The table lists the defect formation energy, gap between filled and empty levels, outward shift of the neighbours and maximum shift of a host atom of 13 point defects in crystals that contain selenium, calculated with PBE+D3(BJ) in GPAW.

| crystal | crystal structure | defect | defect formation energy (eV) | gap between filled and empty levels (eV) | mean outward shift of neighbours (Å) | max. shift of a host atom (Å) |
|---|---|---|---|---|---|---|
| Ga2In2Se3S | P3m1 | Ga-on-In antisite (next to 1 Ga and 3 S), cell of 32 atoms | -0.2 | 0.62 | -0.138 | 0.15 |
| Ga8Se5S3 | Cm | Se vacancy (site 2 of 5), cell of 31 atoms | 2.7 | 0.34 | -0.235 | 0.25 |
| WSeS | P-3m1 | Se vacancy, cell of 23 atoms | 3.0 | 0.25 | -0.066 | 0.08 |
| ZrHf2Se6 | P-3m1 | Hf-on-Zr antisite, cell of 36 atoms | 0.1 | 0.15 | -0.012 | 0.01 |
| TiSnSe4 | P3m1 | Sn vacancy, cell of 23 atoms | 2.6 | 0.04 | -0.218 | 1.25 |
| Mo2SeS3 | Pmn2_1 | Mo vacancy (next to 3 S and 3 Se), cell of 23 atoms | 5.8 | 0.02 | -0.060 | 0.43 |
| Ga2TeSe | P3m1 | Ga vacancy (site 4 of 8), cell of 47 atoms | 1.6 | 0.00 | -0.363 | 1.44 |
| Ga4TeSe2S | P3m1 | Ga vacancy (site 2 of 4), cell of 31 atoms | 1.2 | 0.00 | -0.216 | 1.57 |
| MoSe2 | P6_3/mmc | Mo vacancy, cell of 23 atoms | 5.3 | 0.00 | -0.069 | 0.07 |
| GeSeS | P3m1 | S-on-Se antisite (site 1 of 2), cell of 24 atoms | -0.4 | 0.00 | -0.025 | 0.03 |
| GaInSeS | P3m1 | In vacancy (next to 1 In and 3 S), cell of 47 atoms | 2.5 | 0.00 | -0.778 | 1.37 |
| Mo2TeSeS2 | P3m1 | Mo vacancy (next to 3 S and 3 Se), cell of 23 atoms | 5.7 | 0.00 | -0.030 | 0.10 |
| Mo2Se3S | P3m1 | Se-on-Mo antisite (next to 6 Se), cell of 24 atoms | 5.3 | 0.00 | 0.095 | 0.21 |

Crystals with a larger outward shift of the neighbours mostly had a smaller maximum shift of a host atom. An exception appeared between the Se-on-Mo antisite in Mo2Se3S and the Mo vacancy in MoSe2. The outward shift of the neighbours was 0.095 Å for the Se-on-Mo antisite in Mo2Se3S and -0.069 Å for the Mo vacancy in MoSe2, but the maximum shift of a host atom was 0.21 Å and 0.07 Å, so the maximum shift of a host atom of the Se-on-Mo antisite in Mo2Se3S was larger. For the 5 entries that contain gallium, the mean maximum shift of a host atom came to 0.96 Å. For the others it came to 0.27 Å. The defects were neutral, and their energies refer to atoms exchanged with the pure elements.